Calculated change in volume per atom and distance to the site's neighbours of chlorine-doped crystals

Below you will find 13 chlorine-doped crystals, together with their change in volume per atom and distance to the site's neighbours. These numbers were calculated using MACE and MACE-MPA-0+D3(BJ).

| crystal | crystal structure | defect | change in volume (%) | mean distance to neighbours (Å) |
|---|---|---|---|---|
| CuSeCN | R3m | Cl-doped, cell of 32 atoms | 2.5 | 1.617 |
| KBr | CsCl type | Cl-doped, cell of 32 atoms | -0.9 | 3.358 |
| Zr2SN2 | P6_3/mmc | Cl-doped, cell of 30 atoms | 0.6 | 2.994 |
| ZnCdSeS | P3m1 | Cl-doped, cell of 32 atoms | 0.1 | 2.653 |
| ZnS | R3m | Cl-doped, cell of 24 atoms | 0.6 | 2.536 |
| BiSb2Te3 | P3m1 | Cl-doped, cell of 36 atoms | -0.3 | 2.986 |
| SnS2 | I4_1/amd | Cl-doped, cell of 24 atoms | 1.5 | 2.777 |
| MgCdSe2 | I-42d | Cl-doped, cell of 32 atoms | -0.3 | 2.764 |
| Zn3CdTeSe3 | Pmm2 | Cl-doped, cell of 32 atoms | 0.2 | 2.717 |
| ZrO2 | I4_1/amd | Cl-doped, cell of 30 atoms | 1.5 | 2.552 |
| LaBr3 | P6_3/m | Cl-doped, cell of 24 atoms | -0.7 | 3.400 |
| WMoSe2S2 | P3m1 | Cl-doped, cell of 24 atoms | 0.8 | 2.525 |
| SnSe2 | CdI2 type | Cl-doped, cell of 27 atoms | -0.1 | 2.817 |

In most cases, a crystal whose change in volume per atom is larger has a smaller distance to the site's neighbours. Compare Cl-doped Zr2SN2 with Cl-doped MgCdSe2. Although Cl-doped Zr2SN2 has the larger change in volume per atom of the two (0.6 % and -0.3 %), its distance to the site's neighbours of 2.994 Å is larger than the 2.764 Å of Cl-doped MgCdSe2. The change in volume per atom ranges from -0.9 % for Cl-doped KBr up to 2.5 % for Cl-doped CuSeCN.